# Formation energy and elastic constant C12 of crystals of space group P3m1 that contain nitrogen

Each row is one of 14 crystals of space group P3m1 that contain nitrogen. The columns give the formation energy and elastic constant C12. These are calculated values (PET-OMat-S, UPET).

| crystal | formation energy (eV/atom) | C12 (GPa) |
|---|---|---|
| GaIn2As2N | −0.060 | 40.07 |
| In8Sb3As4N | −0.026 | 42.48 |
| In4B4As3PN4 | −0.089 | 62.43 |
| In4B4AsP3N4 | −0.139 | 62.77 |
| GaIn2AsN2 | 0.046 | 64.10 |
| GaBPN | −0.424 | 72.61 |
| Y3Al2GaN6 | −1.151 | 80.10 |
| Al2Ga2SbN3 | −0.679 | 87.28 |
| Hf2NbMoN4 | −1.028 | 130.97 |
| TiTa3N2 | −1.001 | 153.13 |
| ZrHfNbN3 | −1.537 | 157.44 |
| TiTaNbN3 | −1.220 | 169.98 |
| ZrNb4AlN6 | −1.090 | 171.80 |
| AlInBN3 | −0.376 | 6443.96 |

Of all crystals in the table, AlInBN3 has the highest elastic constant C12 (6443.96 GPa). GaIn2As2N has the lowest elastic constant C12 (40.07 GPa). As a rule, a higher formation energy comes with a lower elastic constant C12. There may be exceptions. Not all crystals follow it. AlInBN3 has a higher formation energy than Y3Al2GaN6, −0.376 eV/atom versus −1.151 eV/atom. Its elastic constant C12, however, is higher: 6443.96 GPa versus 80.10 GPa. The mean elastic constant C12 is 1695.79 GPa for the 4 crystals that contain aluminium. It is 95.60 GPa for the remaining crystals.